Each row is one of 7 point defects in crystals that contain manganese. The columns give the maximum atomic spin moment and density of states near the Fermi level. These were calculated in SIESTA with LDA. Before these calculations, the structures were relaxed with r2SCAN.

```
crystal	crystal structure	defect	max. spin moment of an atom (μB)	DOS within 0.4 eV of the Fermi level (states/eV per atom)
MnB2	P6/mmm	Cu-doped, cell of 24 atoms	2.414	0.361
MnAlGe	P4/nmm	25% Si	2.012	0.587
MnAl2FeRh4	P4/mmm	Co-doped, cell of 32 atoms	3.668	0.698
MnPt3	Cu3Au type	Al-doped, cell of 32 atoms	3.774	0.822
MnFe2Ni9	Cmmm	11.1% Ag	3.474	0.860
Ti3Mn8Al	P3m1	Mn vacancy (site 1 of 4), cell of 35 atoms	1.036	1.181
MnFeCo3Ni3	P4mm	8.33% Pd	2.663	1.367
```

In this table, the density of states near the Fermi level does not follow the maximum atomic spin moment in any clear way. The density of states near the Fermi level is highest for MnFeCo3Ni3 with 8.33% Pd (1.367 states/eV per atom) and lowest for Cu-doped MnB2 (0.361 states/eV per atom).